This table holds calculated band gap and volume per atom for 10 crystals of space group Pma2. The method was PBEsol, and the program VASP 6.6.1. The column for mean atomic mass is obtained from the formula of each crystal and not from the calculations.

```
crystal        mean atomic mass (u)  band gap (eV)  volume per atom (Å³)
La2CuAgSe4                    95.64          0.953                  23.5
Fe2CoPtB2                     64.55          0.000                   9.5
LaTe2                        131.37          0.000                  30.8
Fe2CoNiB2                     41.82          0.000                   8.5
Fe2CoPdB2                     49.78          0.000                   9.4
Sc2TaNbFe2Ru2                 84.70          0.000                  14.9
LiAgH2O2                      24.80          1.629                   9.2
KAgH2O2                       30.16          1.186                  11.9
YNiIr                        113.27          0.000                  16.1
NaAgH2O2                      27.48          1.339                  10.2
```

In general, the mean atomic mass is higher where the volume per atom is larger. Against the tendency, KAgH2O2 shows a larger volume per atom than Fe2CoPtB2 (11.9 Å³ against 9.5 Å³) together with a lower mean atomic mass (30.16 u against 64.55 u). Averaged over the 3 crystals that contain boron, the volume per atom is 9.1 Å³, against 16.7 Å³ for the remaining crystals. The series Fe2CoNiB2 8.5 Å³, Fe2CoPdB2 9.4 Å³, Fe2CoPtB2 9.5 Å³ replaces one element by the next heavier member of its group each time. The volume per atom increases at every step. The largest volume per atom in the table is that of LaTe2, at 30.8 Å³, and the smallest is that of Fe2CoNiB2, at 8.5 Å³.